### Fermi velocity and density of states near the Fermi level of crystals that contain aluminium

For 8 crystals that contain aluminium I computed the Fermi velocity and density of states near the Fermi level with revPBE in Quantum ESPRESSO 7.5, and the results are collected in the table below. The crystal structures were relaxed beforehand with PBEsol. The mean atomic mass given in the table is derived from the formula alone.

<table>
<tr><th>crystal</th><th>mean atomic mass (u)</th><th>mean Fermi velocity (×10⁵ m/s)</th><th>DOS within 0.2 eV of the Fermi level (states/eV per atom)</th></tr>
<tr><td>AlBAsN (Pmm2)</td><td>31.7</td><td>8.2</td><td>0.203</td></tr>
<tr><td>TiAl (C2/m)</td><td>37.4</td><td>3.4</td><td>0.641</td></tr>
<tr><td>AlBSbN (Pmm2)</td><td>43.4</td><td>6.9</td><td>0.262</td></tr>
<tr><td>Al2NiRu (P4/mmm)</td><td>53.4</td><td>5.3</td><td>0.345</td></tr>
<tr><td>Al2CoRu (P4/mmm)</td><td>53.5</td><td>4.0</td><td>0.542</td></tr>
<tr><td>AlInSbN (Pmm2)</td><td>69.4</td><td>7.7</td><td>0.285</td></tr>
<tr><td>Al2CoW (P4/mmm)</td><td>74.2</td><td>4.2</td><td>0.525</td></tr>
<tr><td>AlW (Imma)</td><td>105.4</td><td>5.3</td><td>0.561</td></tr>
</table>

The density of states near the Fermi level is highest for TiAl, at 0.641 states/eV per atom, and lowest for AlBAsN, at 0.203 states/eV per atom. On the whole, a higher Fermi velocity goes along with a lower density of states near the Fermi level in this set. The trend breaks for AlW relative to Al2CoW, where a higher Fermi velocity (5.3 ×10⁵ m/s rather than 4.2 ×10⁵ m/s) comes with a density of states near the Fermi level that is higher, namely 0.561 states/eV per atom rather than 0.525 states/eV per atom. Taking only the 3 crystals that contain nitrogen, the average density of states near the Fermi level is 0.250 states/eV per atom, compared with 0.523 states/eV per atom for those that do not.